### Calculated density of states near the Fermi level and Fermi velocity for crystals with the Heusler structure

For 11 crystals with the Heusler structure I calculated the density of states near the Fermi level and Fermi velocity with r2SCAN in VASP 6.6.1. The results are in the table that follows. Before these calculations, all structures had been relaxed with PBE. The column with the mean atomic mass comes from the formula alone.

\begin{tabular}{lrrr}
\hline
crystal & mean atomic mass (u) & DOS within 0.2 eV of the Fermi level (states/eV per atom) & mean Fermi velocity (×10⁵ m/s) \\
\hline
Cd2RhW & 128 & 1.985 & 1.497 \\
VNi2Sn & 72 & 1.029 & 2.287 \\
TiAlNi2 & 48 & 0.829 & 3.216 \\
TiRe2Mo & 129 & 0.318 & 4.337 \\
MnNi2Sb & 74 & 0.498 & 4.777 \\
TiTaRe2 & 150 & 0.507 & 6.553 \\
Ni2AuSn & 108 & 0.522 & 6.813 \\
LuInCu2 & 104 & 0.322 & 7.550 \\
AuPt2Sn & 176 & 0.414 & 9.567 \\
Al2AgPd & 67 & 0.197 & 13.170 \\
Zn2CuAu & 98 & 0.234 & 14.201 \\
\hline
\end{tabular}

Of all entries, Zn2CuAu shows the highest Fermi velocity (14.201 ×10⁵ m/s), while Cd2RhW shows the lowest Fermi velocity (1.497 ×10⁵ m/s). Density of states near the Fermi level and Fermi velocity broadly move in opposite directions. Most crystals with a higher density of states near the Fermi level have a lower Fermi velocity. An example against the trend: Ni2AuSn has a higher density of states near the Fermi level than TiRe2Mo, 0.522 states/eV per atom compared with 0.318 states/eV per atom, and still a higher Fermi velocity, 6.813 ×10⁵ m/s compared with 4.337 ×10⁵ m/s. Averaged over the 3 crystals that contain gold, the Fermi velocity is 10.194 ×10⁵ m/s, against 5.423 ×10⁵ m/s for the rest.